For 16 crystals of three elements I have put together the elastic constant C44, density of states near the Fermi level and transverse speed of sound below. None of these numbers are measured. They come from r2SCAN calculations run in VASP 6.6.1. The mean atomic mass column did not need any calculation, since it comes straight from the chemical formula.

```
crystal                    C44 (GPa)  DOS within 0.2 eV of the Fermi level (states/eV per atom)  transverse speed of sound (km/s)  mean atomic mass (u)
AlInO3 (cubic perovskite)        114                                                        0.2                               4.0                 37.96
VNiSi (half-Heusler)              72                                                        1.1                               3.4                 45.91
HfTi3N4 (Pm-3m)                  158                                                        0.4                               5.0                 47.26
CoPdO2 (R-3m)                     62                                                        0.1                               3.4                 49.34
TaV2N3 (R32)                     256                                                        0.1                               5.1                 54.14
CaWO3 (cubic perovskite)          23                                                        0.3                               2.8                 54.38
Cd3BN3 (P4/mmm)                   25                                                        0.1                               2.3                 55.72
Co3PtSi4 (R3)                     82                                                        0.4                               3.2                 60.53
NbPbO3 (cubic perovskite)         18                                                        0.4                               2.2                 69.62
YAgSi (P-62m)                     71                                                        0.1                               3.1                 74.95
NbAl5Pt2 (I4/mmm)                 90                                                        0.4                               2.9                 77.25
YAgGe (P-62m)                     65                                                        0.1                               2.8                 89.80
BaAlSn (P-6m2)                    30                                                        0.5                               2.5                 94.34
Hf3TaC4 (Pm-3m)                  205                                                        0.2                               4.0                 95.56
Hf2TeN2 (P-3m1)                   84                                                        0.1                               2.7                102.52
GeSnPb2 (P-4m2)                   24                                                        0.2                               1.6                151.44
```

As a rough guide, the crystals whose transverse speed of sound is higher are mostly also the ones whose elastic constant C44 is higher. The tendency does not hold for CoPdO2 and Hf2TeN2. Although CoPdO2 has a higher transverse speed of sound (3.4 km/s against 2.7 km/s), its elastic constant C44 (62 GPa) is lower than that of Hf2TeN2 (84 GPa). The 3 crystals that contain hafnium have a mean elastic constant C44 of 149 GPa, the others one of 72 GPa.